For this report I calculated the change in volume per atom and distance to the site's neighbours of 12 point defects in crystals that contain titanium with PBEsol, using VASP 6.6.1, and the results are collected in the table.

```
crystal     crystal structure                      defect  change in volume (%)  mean distance to neighbours (Å)
TiPt3              Cu3Au type  Ni-doped, cell of 32 atoms                -0.866                             2.71
Ti8N5                   P-4m2   O-doped, cell of 26 atoms                -0.118                             2.11
ZrTi2Pb3O9               P4mm  Sb-doped, cell of 30 atoms                 0.230                             2.19
Ti3InC                  Pm-3m                    4.17% Ta                 0.304                             2.15
HfTi2N3                 P-3m1                      25% Zr                 0.323                             2.24
ZrTiVN3                  P3m1                     8.33% C                 0.598                             2.11
Ti2BrNF2                 Pmmm                    16.7% Te                 1.026                             2.70
Ti3TaSi4                 Pmmm                    6.25% As                 1.369                             2.84
HfTi3O8                    Cm                    16.7% Nb                 1.768                             1.81
TiTaSi4                P2_1/m                    3.12% Bi                 2.475                             2.74
Ti2CO                    R-3m                      25% Hf                 5.744                             2.23
Ti2O3                    R-3c                      25% Sn                 9.874                             2.45
```

At the top of the range for distance to the site's neighbours is Ti3TaSi4 with 6.25% As with 2.84 Å, and at the bottom is HfTi3O8 with 16.7% Nb with 1.81 Å. As far as this table shows, the distance to the site's neighbours does not follow the change in volume per atom in any obvious way. The mean distance to the site's neighbours is 2.17 Å among the 4 crystals that contain oxygen and 2.45 Å among those that do not.